The table below gives the band gap and mean nearest-neighbour distance of 15 sheets that contain gallium, calculated with PBEsol in the unnamed plane-wave code.

\begin{tabular}{lrr}
\hline
crystal & band gap (eV) & mean nearest-neighbour distance (Å) \\
\hline
Ga3InS4 & 2.2 & 2.3505 \\
GaBi2SbS6 & 0.9 & 2.5690 \\
Ga2SbAsTe3Se3 & 0.2 & 2.5434 \\
Sc3GaTe5Se & 0.0 & 2.7676 \\
Ga3Ag3Te3Se2S & 0.0 & 2.5011 \\
Al2GaIn3Se6 & 1.7 & 2.5415 \\
GaAl3N4 & 2.9 & 1.8026 \\
GaS & 2.5 & 2.3285 \\
Ga5SbSe9 & 1.1 & 2.4771 \\
Ga5InSe6 & 1.9 & 2.4635 \\
Ga3Te2Se & 1.5 & 2.5030 \\
Li3ScGa2S6 & 2.4 & 2.3408 \\
GaIn3S4 & 1.9 & 2.4417 \\
Ga3Tl3Te3Se2S & 0.0 & 2.5970 \\
GaNiS2BrCl & 0.0 & 2.3210 \\
\hline
\end{tabular}

The largest mean nearest-neighbour distance in the table belongs to Sc3GaTe5Se, at 2.7676 Å, and the smallest to GaAl3N4, at 1.8026 Å. In most cases, a crystal whose mean nearest-neighbour distance is larger has a smaller band gap. The trend does not hold for Al2GaIn3Se6 and GaNiS2BrCl. Although Al2GaIn3Se6 has a larger mean nearest-neighbour distance (2.5415 Å versus 2.3210 Å), its band gap is larger, at 1.7 eV compared with 0.0 eV. For Li3ScGa2S6 and GaNiS2BrCl, the mean nearest-neighbour distance is almost the same (2.3408 Å against 2.3210 Å), whereas the band gap differs clearly (2.4 eV against 0.0 eV).